We calculated work function and surface energy for 15 films that contain selenium with PBEsol, running the unnamed code. The values follow.

| crystal | crystal structure | film | work function (eV) | surface energy (J/m²) |
|---|---|---|---|---|
| CsSeO4(001) | I4_1/amd | 14.6 Å | 7.38 | 0.1 |
| FeSe2(100) | Pnnm | 11.8 Å | 5.04 | 1.8 |
| PdSe2(100) | Pa-3 | 6.3 Å | 5.03 | 0.3 |
| TlCu2Se2(100) | I4/mmm | 7.6 Å | 5.03 | 0.5 |
| MnFeSeS(11-20) | R3m | 3.5 Å | 4.82 | 0.4 |
| Sb4Te3Se3(010) | C2/m | 6.2 Å | 4.78 | 0.5 |
| AgSbSe(010) | Pnma | 10.7 Å | 4.78 | 0.4 |
| RuTeSe(010) | Pmn2_1 | 12.3 Å | 4.68 | 1.2 |
| Ga2AgAsSe2(100) | I-4m2 | 8.0 Å | 4.59 | 0.5 |
| GeBi2Te2Se2(10-11) | R-3m | 10.7 Å | 4.58 | 0.3 |
| CoSe(11-20) | NiAs type | 7.1 Å | 4.53 | 0.3 |
| KNi2Se2(100) | I4/mmm | 3.9 Å | 4.40 | 0.4 |
| InSe(010) | Pnnm | 16.6 Å | 4.32 | 0.6 |
| TaPbSe2(11-20) | P-6m2 | 6.8 Å | 4.28 | 1.0 |
| TaNbSe8(110) | P422 | 12.5 Å | 4.04 | 0.2 |

The largest work function is that of CsSeO4(001), at 7.38 eV, and the smallest is that of TaNbSe8(110), at 4.04 eV. Across these crystals, surface energy and work function appear unrelated.